The table lists the work function, surface energy and mean nearest-neighbour distance of 12 films that contain tantalum, calculated with PBEsol in VASP.

```
crystal         crystal structure    film  work function (eV)  surface energy (J/m²)  mean nearest-neighbour distance (Å)
TaNb2C3(001)               I4/mmm  20.0 Å                 3.7                  1.710                                 2.18
TiTaNbC3(110)                I4mm   6.6 Å                 3.6                  1.721                                 2.12
ZrTaN2(10-10)               P-3m1  10.4 Å                 4.1                  1.882                                 2.17
TaWSi2Ge2(010)               Amm2   4.6 Å                 4.5                  2.023                                 2.57
TaSiC2(11-20)                 R3m   8.0 Å                 4.2                  2.083                                 1.90
TaC(110)              zinc blende  10.2 Å                 4.1                  2.473                                 2.04
TaAlCo2(110)               P4/mmm   7.9 Å                 4.6                  2.625                                 2.49
TaCo3(111)             Cu3Au type   4.1 Å                 4.9                  2.980                                 2.42
TaNbP2(010)                    Cm   8.3 Å                 4.7                  3.037                                 2.46
TaMo4(0001)                  R-3m  18.2 Å                 4.1                  3.266                                 2.65
TaW2(001)                    Fmmm  20.2 Å                 4.9                  3.496                                 2.72
TaW6(10-10)                   R-3   6.8 Å                 4.6                  3.793                                 2.64
```

TaW6(10-10) has the highest surface energy in the table (3.793 J/m²), TaNb2C3(001) the lowest surface energy (1.710 J/m²). Surface energy and work function tend to rise together: a higher surface energy mostly means a larger work function. TaMo4(0001) is an exception: its surface energy is higher than that of TaWSi2Ge2(010) (3.266 J/m² against 2.023 J/m²), yet its work function is smaller (4.1 eV against 4.5 eV). TaW6(10-10) is also an exception: its surface energy is higher than that of TaCo3(111) (3.793 J/m² against 2.980 J/m²), yet its work function, 4.6 eV, is smaller than the 4.9 eV of TaCo3(111). The surface energy averages 1.997 J/m² among the 4 crystals that contain carbon and 2.888 J/m² among the others.